### Elastic constant C12 and shear modulus across crystals that contain lanthanum

Here we have 7 crystals that contain lanthanum, and for each one the table lists the elastic constant C12 and shear modulus, which we calculated with PBE+D3 in CP2K.

```
crystal   structure  C12 (GPa)  shear modulus (GPa)
LaAs      rock salt       19.4                 42.3
LaIn3    Cu3Au type       34.2                 30.3
LaPb3    Cu3Au type       40.7                 20.6
LaSn3    Cu3Au type       44.9                 27.8
LaHg      CsCl type       49.2                 19.8
NaLaPI       P4/mmm       49.3                 27.4
LaBi3    Cu3Au type       52.8                  9.4
```

A crystal with a higher elastic constant C12 here usually has a lower shear modulus, though it isn't a strict rule. Against the trend, LaSn3 has a higher elastic constant C12 than LaPb3, 44.9 GPa against 40.7 GPa, and a shear modulus that is higher, 27.8 GPa against 20.6 GPa. The shear modulus spans from 9.4 GPa for LaBi3 up to 42.3 GPa for LaAs.